This table covers 8 crystals of space group I-42d that contain nitrogen. Their elastic constant C13, Poisson's ratio, isotopically pure lattice thermal conductivity at 300 K and effective electron mass were obtained from calculations with PBEsol in VASP.

| crystal | C13 (GPa) | Poisson's ratio | lattice thermal conductivity at 300 K, single isotopes (W/(m K)) | electron mass (mₑ) |
|---|---|---|---|---|
| GaInN2 | 131.1 | 0.30 | 61.33 | 0.1 |
| ZnGeN2 | 146.1 | 0.27 | 69.92 | 0.2 |
| MgGeN2 | 137.0 | 0.28 | 66.13 | 0.2 |
| GaAlN2 | 152.3 | 0.26 | 94.72 | 0.2 |
| InBN2 | 184.7 | 0.27 | 27.13 | 0.3 |
| CuPN2 | 181.3 | 0.30 | 14.90 | 0.4 |
| ScInN2 | 126.3 | 0.36 | 32.21 | 0.4 |
| NaPN2 | 99.6 | 0.24 | 16.34 | 0.9 |

The Poisson's ratio ranges from 0.24 for NaPN2 to 0.36 for ScInN2. In these crystals, the isotopically pure lattice thermal conductivity at 300 K and the Poisson's ratio do not appear to be related in any clear way. The 3 crystals that contain indium have a mean Poisson's ratio of 0.31. For the others, the mean is 0.27.